Ionisation energy, electron affinity and band gap for a set of films with (010) faces

We calculated the ionisation energy, electron affinity and band gap of 12 films with (010) faces with r2SCAN+rVV10, using VASP. The results are collected in the table. We took the crystal structures from an earlier relaxation with PBE.

\begin{tabular}{lrrrrr}
\hline
crystal & crystal structure & film & ionisation energy (eV) & electron affinity (eV) & band gap (eV) \\
\hline
B2AsN(010) & C2/m & 6.5 Å & 5.209 & 4.866 & 0.34 \\
Ga3SbAs2(010) & Imm2 & 18.8 Å & 4.814 & 4.186 & 0.63 \\
In3SbP2(010) & Imm2 & 13.1 Å & 4.821 & 4.173 & 0.65 \\
Ga3SbP2(010) & Imm2 & 12.2 Å & 4.764 & 4.085 & 0.68 \\
Al4SbAsP2(010) & Cm & 10.1 Å & 5.495 & 4.549 & 0.95 \\
AlGa2Sb2As(010) & Imm2 & 8.6 Å & 4.918 & 3.967 & 0.95 \\
Ba2PdO3(010) & Immm & 4.1 Å & 3.183 & 2.132 & 1.05 \\
GeSnO4(010) & Cmmm & 10.0 Å & 7.531 & 6.335 & 1.20 \\
BaAg2SnSe4(010) & I222 & 11.6 Å & 5.571 & 4.246 & 1.32 \\
AlIn3P4(010) & Cm & 8.3 Å & 5.650 & 3.941 & 1.71 \\
MgSiP2(010) & Pna2\_1 & 4.0 Å & 6.154 & 4.261 & 1.89 \\
Zn4SeS3(010) & Cm & 9.8 Å & 6.250 & 3.615 & 2.63 \\
\hline
\end{tabular}

As a rule, the ionisation energy is higher where the band gap is larger, though the rule is not strict. Compare Ba2PdO3(010) with B2AsN(010). The band gap of Ba2PdO3(010) is larger (1.05 eV against 0.34 eV), while its ionisation energy is lower (3.183 eV against 5.209 eV), contrary to the tendency.